Elastic constant C44, elastic constant C12 and shear modulus of crystals that contain iodine

The elastic constant C44, elastic constant C12 and shear modulus of 21 crystals that contain iodine are tabulated below. I obtained them from calculations with PBEsol, carried out in Quantum ESPRESSO 7.5. Mean atomic masses are taken from the formulas, not from the calculations.

```
crystal           structure  C44 (GPa)  C12 (GPa)  shear modulus (GPa)  mean atomic mass (u)
ScCu2IN2              P-6m2      31.16      95.54                43.95                 54.49
Ca2PI                  R-3m      20.98      21.38                23.26                 59.51
NaIO4                I4_1/a      13.95      19.02                15.70                 35.65
La2I3Br3                P-6      23.11      13.87                14.86                112.28
K3IO                  Pm-3m      12.72       9.71                14.40                 52.04
SrIF                 P4/nmm      12.23      11.84                13.80                 77.84
LaI3                 P6_3/m      22.91      12.85                13.07                129.90
BaICl                P4/nmm      12.75      19.00                13.05                 99.89
CsSr2AsI2             P-6m2      14.52      17.43                12.83                106.15
CsGeI3     cubic perovskite       8.70       7.12                12.58                117.25
K5ICl4                 R-3m      13.89       9.79                 9.33                 46.42
Cd2PI                   R3m       2.95      37.02                 8.56                 95.67
SrI2               fluorite       3.85      10.74                 8.28                113.81
RbI               CsCl type       5.74       5.58                 7.83                106.18
AuI             zinc blende       9.74      44.09                 6.73                161.94
AgI             zinc blende       9.82      32.19                 6.48                117.39
NaPbI3     cubic perovskite       2.10       4.13                 6.18                122.18
TlPbI3     cubic perovskite       1.63       3.76                 6.02                158.46
K2MgI4               I4/mmm       2.70       5.83                 5.44                 87.16
CsRbICl                P4mm       2.47      13.33                 4.76                 95.18
LiI                wurtzite       4.32      13.43                 4.61                 66.92
```

Crystals with a higher elastic constant C44 tend to have a higher shear modulus as well, though not in every case. One exception is CsSr2AsI2: its elastic constant C44 is higher than that of K3IO (14.52 GPa against 12.72 GPa), yet its shear modulus is lower (12.83 GPa against 14.40 GPa). ScCu2IN2 has the highest elastic constant C44 in the table, at 31.16 GPa, and TlPbI3 the lowest elastic constant C44, at 1.63 GPa.